The table below contains 12 films that contain nickel. For each of them it gives the density of states near the Fermi level and work function, which were calculated with vdW-DF-cx using SIESTA. Structural relaxation was done beforehand with PBEsol, and the values here were calculated on those structures.

```
crystal         crystal structure    film  DOS within 0.2 eV of the Fermi level (states/eV per atom)  work function (eV)
FeNi(100)                  P4/nmm   4.9 Å                                                       1.37                 4.1
TaNi3(100)                   Pmmn   6.3 Å                                                       0.44                 4.5
Al2Ni(100)                   Immm   6.2 Å                                                       0.40                 4.4
BeNi(110)               CsCl type   9.1 Å                                                       0.43                 5.2
Ni3Sn2Sb2(001)               C2/m  10.2 Å                                                       0.49                 4.3
NiSi(010)                    Pmmn  11.4 Å                                                       0.35                 4.8
Ni2AuSn(001)                 Cmcm   4.3 Å                                                       0.73                 4.5
Zn2NiPt(110)                 Pmmm   8.6 Å                                                       0.38                 4.6
Al4Ni3(001)                  C2/m   9.0 Å                                                       0.55                 4.3
Zr2NiPt(010)                 Amm2   6.7 Å                                                       0.89                 3.2
FeNiB(010)                   Ima2   7.5 Å                                                       0.80                 3.7
Al2NiRu(110)               P4/mmm   8.4 Å                                                       0.54                 4.7
```

The highest density of states near the Fermi level in the table belongs to FeNi(100), at 1.37 states/eV per atom. The lowest belongs to NiSi(010), at 0.35 states/eV per atom. The work function and the density of states near the Fermi level tend to run in opposite directions here: a larger work function usually comes with a lower density of states near the Fermi level. Al2NiRu(110) and Al2Ni(100) go against this tendency. The work function of Al2NiRu(110) (4.7 eV) is larger than that of Al2Ni(100) (4.4 eV), yet its density of states near the Fermi level (0.54 states/eV per atom) is higher than the density of states near the Fermi level of Al2Ni(100) (0.40 states/eV per atom).